Films that contain oxygen compared by electron affinity, minimum direct gap and ionisation energy

For 8 films that contain oxygen, the electron affinity, minimum direct gap and ionisation energy were calculated with optB88-vdW in SIESTA. The results are listed in the table below. The structures used here come from an earlier relaxation with PBE.

```
crystal        crystal structure    film  electron affinity (eV)  minimum direct gap (eV)  ionisation energy (eV)
SiGeO4(100)                 Cmmm  12.3 Å                   5.889                     2.30                     8.2
ZnSnO3(001)                 C2/m  18.0 Å                   6.553                     1.24                     7.7
HfGeO4(100)                 Cmmm   9.8 Å                   7.504                     0.38                     7.9
ZrGeO4(001)               I4_1/a   8.0 Å                   4.045                     3.51                     7.6
HfTiO4(001)                 C2/m  19.5 Å                   5.396                     2.96                     8.4
AlCuO2(11-20)           P6_3/mmc   4.3 Å                   3.619                     1.45                     5.0
BaWO4(001)                I4_1/a   9.7 Å                   2.380                     4.43                     6.8
MgZnO2(010)                   Cm   5.0 Å                   3.348                     2.23                     5.5
```

The ionisation energy ranges from 5.0 eV for AlCuO2(11-20) to 8.4 eV for HfTiO4(001). As a rule, a higher ionisation energy goes with a larger electron affinity, though not in every case.

Compare HfTiO4(001) (ionisation energy 8.4 eV, electron affinity 5.396 eV) with ZnSnO3(001) (ionisation energy 7.7 eV, electron affinity 6.553 eV). The ionisation energy is higher for HfTiO4(001), but the electron affinity is smaller, contrary to the tendency. With ionisation energies of 7.7 eV and 7.6 eV, ZnSnO3(001) and ZrGeO4(001) are almost equal in ionisation energy. Their electron affinities, 6.553 eV and 4.045 eV, are not.